Films with (110) faces compared by electron affinity, minimum direct gap and ionisation energy

The table below lists the electron affinity, minimum direct gap and ionisation energy of 11 films with (110) faces, calculated with PW91 in VASP. The structures used here come from an earlier relaxation with PBEsol.

```
crystal	crystal structure	film	electron affinity (eV)	minimum direct gap (eV)	ionisation energy (eV)
HfSiO4(110)	I4_1/amd	9.3 Å	3.4	4.5	7.956
InAlN2(110)	I-42d	10.0 Å	4.3	1.2	5.353
InAs(110)	zinc blende	6.5 Å	4.5	0.9	4.925
CuBr(110)	zinc blende	15.8 Å	4.2	0.9	5.146
ZnTe(110)	zinc blende	15.0 Å	3.5	1.7	5.152
SiGe(110)	zinc blende	9.8 Å, H-capped	3.5	1.1	4.587
Sc2Al5N7(110)	–	11 Å, Sc at the surface	1.9	1.7	3.459
SrTe(110)	rock salt	11.7 Å	2.7	1.4	4.054
TiTaO4(110)	I4_1md	9.5 Å	4.5	0.3	4.696
Si3GeC2(110)	C222_1	13.6 Å	4.2	0.7	4.780
MgS(110)	rock salt	7.3 Å	3.4	1.8	5.251
```

Of all the crystals listed, HfSiO4(110) comes out with the largest minimum direct gap (4.5 eV), while TiTaO4(110) has the smallest (0.3 eV). The minimum direct gap mostly falls as the electron affinity rises. HfSiO4(110) and Sc2Al5N7(110) go against this: HfSiO4(110) has an electron affinity of 3.4 eV and Sc2Al5N7(110) one of 1.9 eV, but the minimum direct gap is 4.5 eV for HfSiO4(110) and 1.7 eV for Sc2Al5N7(110), so that of HfSiO4(110) is larger.